Here we look at 15 crystals that contain indium. For each one, the table gives the density and volume per atom, calculated with PBEsol using the unnamed code. Calculations of this kind do not tell us whether all of these crystals can actually be made. Some of them exist only on paper.

```
crystal,structure,density (g/cm³),volume per atom (Å³)
In4Te3,R-3m,6.8,29.5
AlGaIn2P4,Cm,4.1,22.7
In2SbN,R3m,6.5,23.5
InTlTe5,I-4,6.8,33.5
ScAlIn4As4N2,P3m1,5.3,22.4
Ti3In,P4/mmm,6.1,17.6
GaIn3C6N12,R3,3.7,13.4
Cs2InSbBr6,Fm-3m,4.3,38.1
In4BSb2P3,Cm,5.4,25.0
InAu6Sn,P-6m2,16.1,18.3
In2Sn,antifluorite,6.4,30.0
AlGa3InAs5,R3m,5.1,23.8
In3Sn,C2/m,7.4,25.9
Cs2InAgI6,Fm-3m,5.2,40.1
In5Au6Bi,R32,12.1,22.4
```

The crystal with the largest volume per atom is Cs2InAgI6 (40.1 Å³), and the one with the smallest volume per atom is GaIn3C6N12 (13.4 Å³). If we compare the volume per atom with the density, no clear pattern appears. Knowing one of them here does not tell us much about the other. The density of a crystal is its mean atomic mass divided by its volume per atom. With the mass in u and the volume in Å³, multiplying by 1.6605 gives the density in g/cm³.